The following table contains calculated density, minimum direct gap and mean nearest-neighbour distance for 7 crystals that contain rubidium. All calculations used PBE and were run in CP2K.

```
crystal,structure,density (g/cm³),minimum direct gap (eV),mean nearest-neighbour distance (Å)
RbCa4AsO3,P-6m2,2.7,1.7,2.41
Rb2PdCl4,P4/mmm,2.9,1.5,2.66
RbAuBr3,C2/m,4.8,0.8,2.71
RbLuS2,R-3m,5.1,3.0,2.87
Rb2BrF,P4/mbm,3.4,3.5,2.98
RbKLa2Se4,C2/m,4.4,2.2,3.15
RbI,CsCl type,3.9,3.4,3.89
```

Rb2BrF shows the largest minimum direct gap of all entries, 3.5 eV. At the other end of the range lies RbAuBr3, with 0.8 eV. There is a broad tendency for the mean nearest-neighbour distance to increase with the minimum direct gap: entries with a larger minimum direct gap mostly show a larger mean nearest-neighbour distance. A comparison of RbCa4AsO3 and RbAuBr3 runs against this tendency. RbCa4AsO3 has the larger minimum direct gap of the two (1.7 eV against 0.8 eV), while its mean nearest-neighbour distance (2.41 Å) is smaller than that of RbAuBr3 (2.71 Å).